Lattice thermal conductivity at 300 K, minimum optical phonon frequency and mean nearest-neighbour distance for a set of crystals of space group P3m1

Listed here are 10 crystals of space group P3m1 together with their lattice thermal conductivity at 300 K, minimum optical phonon frequency and mean nearest-neighbour distance. The calculations used PBEsol as implemented in the unnamed plane-wave code. Mean atomic masses come straight from the formulas, not from the calculations.

```
crystal      lattice thermal conductivity at 300 K (W/(m K))  min. optical phonon at Γ (cm⁻¹)  mean atomic mass (u)  mean nearest-neighbour distance (Å)
GaB2As3                                                55.84                            71.62                    53                                2.122
AlIn2SbP2                                              29.02                            43.74                    73                                2.501
Al3Ga2InAs6                                            18.69                            34.02                    65                                2.471
MgZn5Se2S4                                             11.95                            31.34                    53                                2.344
Ga5InSb6                                               11.06                            26.10                    99                                2.666
Zn5CdSe2S4                                              9.10                            31.32                    60                                2.348
ZnCd2Se3                                                5.02                            31.05                    88                                2.535
Cd3Te2S                                                 3.61                            25.07                   104                                2.664
Cd4Te2SeS                                               3.25                            23.17                   102                                2.652
MgHgTe2                                                 2.01                            25.61                   120                                2.799
```

Minimum optical phonon frequency ranges from 23.17 cm⁻¹ for Cd4Te2SeS up to 71.62 cm⁻¹ for GaB2As3. On the whole, lattice thermal conductivity at 300 K follows minimum optical phonon frequency: where the minimum optical phonon frequency is higher, the lattice thermal conductivity at 300 K tends to be higher. Zn5CdSe2S4 and Ga5InSb6 go against this: Zn5CdSe2S4 has the higher minimum optical phonon frequency of the two (31.32 cm⁻¹ against 26.10 cm⁻¹), yet its lattice thermal conductivity at 300 K is lower, 9.10 W/(m K) against 11.06 W/(m K).